The table below gives the mean nearest-neighbour distance and maximum atomic spin moment of 11 crystals of space group Fm-3m, as calculated with PBEsol in VASP 6.6.1. Whether each of these crystals can actually be prepared is not established by such calculations. Some are known only as theoretical structures.

```
crystal	mean nearest-neighbour distance (Å)	max. spin moment of an atom (μB)
Mg2TaFeO6	2.01	0.9
SrCaMn2O6	2.03	2.6
K2CrF6	2.06	1.9
Sr2CrSnO6	2.09	1.9
Rb2CrF6	2.09	1.9
Sr2CrWO6	2.11	2.2
Cs2CrF6	2.13	1.9
Ba2MnMoO6	2.14	3.5
Cs2NaFeF6	2.23	4.1
CrHg6	3.04	3.7
Eu3Ga	3.28	6.8
```

Taken as a whole, the table shows a larger mean nearest-neighbour distance for crystals whose maximum atomic spin moment is larger. Compare SrCaMn2O6 and Cs2CrF6: the maximum atomic spin moment is larger for SrCaMn2O6 (2.6 μB against 1.9 μB), whereas the mean nearest-neighbour distance of SrCaMn2O6 is smaller (2.03 Å against 2.13 Å). This does not follow the tendency. At the upper end of the range in maximum atomic spin moment stands Eu3Ga, with 6.8 μB. At the lower end stands Mg2TaFeO6, with 0.9 μB.